**Comparing minimum direct gap and surface energy across films with (110) faces**

For 20 films with (110) faces, the minimum direct gap and surface energy were calculated with PBEsol. The calculations were done in the unnamed code. The table shows the results.

| crystal | crystal structure | film | minimum direct gap (eV) | surface energy (J/m²) |
|---|---|---|---|---|
| KNaSe(110) | half-Heusler | 10.3 Å | 2.00 | 0.23 |
| PaYO4(110) | I4_1/amd | 5.7 Å | 2.93 | 1.39 |
| KF(110) | rock salt | 15.0 Å | 4.82 | 0.42 |
| SrCl2(110) | fluorite | 12.2 Å | 4.61 | 0.31 |
| Ga2AsP(110) | I-42d | 17.7 Å | 1.15 | 0.81 |
| GaAlP2(110) | I-42d | 3.9 Å | 2.11 | 0.76 |
| GaAlAs2(110) | I-42d | 10.0 Å | 1.23 | 0.77 |
| HfO2(110) | P2_1/c | 7.2 Å | 4.01 | 1.43 |
| BeSnAs2(110) | I-42d | 11.9 Å | 0.73 | 0.85 |
| Mg3Zn2O5(110) | I4/mmm | 4.2 Å | 2.54 | 0.89 |
| SiO2(110) | rutile | 8.9 Å | 3.57 | 1.44 |
| BeTe(110) | zinc blende | 17.8 Å | 2.00 | 0.52 |
| Sr2MgSb2(110) | Cmc2_1 | 9.2 Å | 0.79 | 0.83 |
| MgHgTe2(110) | I-42d | 11.4 Å | 1.36 | 0.27 |
| K2SiF6(110) | Fm-3m | 11.4 Å | 6.97 | 0.18 |
| GaCuSe2(110) | I-42d | 13.8 Å | 0.82 | 0.43 |
| CdTe(110) | zinc blende | 9.2 Å | 1.44 | 0.27 |
| Ti3Pb2O8(110) | C2/m | 10.6 Å | 2.50 | 0.56 |
| SrF2(110) | fluorite | 4.1 Å | 5.95 | 0.51 |
| HgTe(110) | zinc blende | 14.0 Å | 0.28 | 0.18 |

The minimum direct gap does not show a clear connection to the surface energy here. Of the crystals in the table, 5 contain oxygen. Their mean surface energy is 1.14 J/m². The mean surface energy of all others is 0.49 J/m².